Calculations with SevenNet-l3i5 in SevenNet give the shear modulus and bulk modulus of the 9 crystals that contain germanium shown in the table.

```
crystal	structure	shear modulus (GPa)	bulk modulus (GPa)
Si3GeO8	Immm	165.9	258
Ti2GeSnO6	Fm-3m	87.4	194
HfGeSn2O8	P-1	93.2	190
PtRu3SiGe3	Pm	51.2	175
Mn2SiGe	P2_1	64.7	154
Pt4Si5Ge3	P-43m	13.4	145
GeSn4C3	P-43m	36.9	98
Zn2SiGeP4	I-4	33.1	73
Si7Ge3Sn2	Cm	32.7	64
```

The highest shear modulus in the table belongs to Si3GeO8, with 165.9 GPa. The lowest belongs to Pt4Si5Ge3, with 13.4 GPa. The bulk modulus and the shear modulus tend to rise together: where the bulk modulus is higher, the shear modulus is usually higher too. An exception: Pt4Si5Ge3 has a higher bulk modulus than Zn2SiGeP4 (145 GPa and 73 GPa), but the shear modulus of Pt4Si5Ge3, 13.4 GPa, is lower than that of Zn2SiGeP4, 33.1 GPa. Of the crystals in the table, 3 contain oxygen. Their mean shear modulus is 115.5 GPa, against 38.7 GPa for the others.